The table below lists the maximum gap near the Fermi level and substitution energy of 15 lead-doped crystals, calculated with r2SCAN+rVV10 in the unnamed plane-wave code.

```
crystal     crystal structure                      defect  max. gap near the Fermi level (eV)  substitution energy (eV)
HgS               zinc blende  Pb-doped, cell of 32 atoms                                0.45                     -0.23
ZnGeAs2                 I-42d  Pb-doped, cell of 40 atoms                                0.53                      0.66
Cu3AsS4                Pmn2_1  Pb-doped, cell of 32 atoms                                0.51                      0.97
Mg2InAgTe4              I-42m  Pb-doped, cell of 40 atoms                                0.90                      1.17
CuInS2                  P-4m2  Pb-doped, cell of 32 atoms                                0.71                      1.52
Cu2ZnSnS4               I-42m  Pb-doped, cell of 32 atoms                                0.22                      1.91
ZnS               zinc blende  Pb-doped, cell of 32 atoms                                1.91                      2.08
Ca2SnO4                  Pbam  Pb-doped, cell of 28 atoms                                2.83                      2.65
Sr4SnO6                  R-3c  Pb-doped, cell of 44 atoms                                3.16                      2.76
AlAgS2                   P3m1  Pb-doped, cell of 36 atoms                                1.23                      3.35
ScGa2InO6               P-3m1  Pb-doped, cell of 30 atoms                                1.34                      4.24
GaN               zinc blende  Pb-doped, cell of 54 atoms                                1.63                      4.77
La2O3                   P-3m1  Pb-doped, cell of 45 atoms                                2.97                      7.18
ScTaO4                   P2/c  Pb-doped, cell of 24 atoms                                2.29                      8.16
Sc2O3                    C2/m  Pb-doped, cell of 30 atoms                                1.60                      8.56
```

In general, a higher substitution energy is accompanied by a larger maximum gap near the Fermi level. One departure from the trend involves Pb-doped Sc2O3 and Pb-doped Sr4SnO6: Pb-doped Sc2O3 has the higher substitution energy of the two (8.56 eV versus 2.76 eV) but the smaller maximum gap near the Fermi level (1.60 eV versus 3.16 eV). Of all entries, Pb-doped Sc2O3 shows the highest substitution energy, 8.56 eV, and Pb-doped HgS the lowest, -0.23 eV.

The defects considered are in the neutral charge state. Their energies are given for atoms exchanged with the pure elements.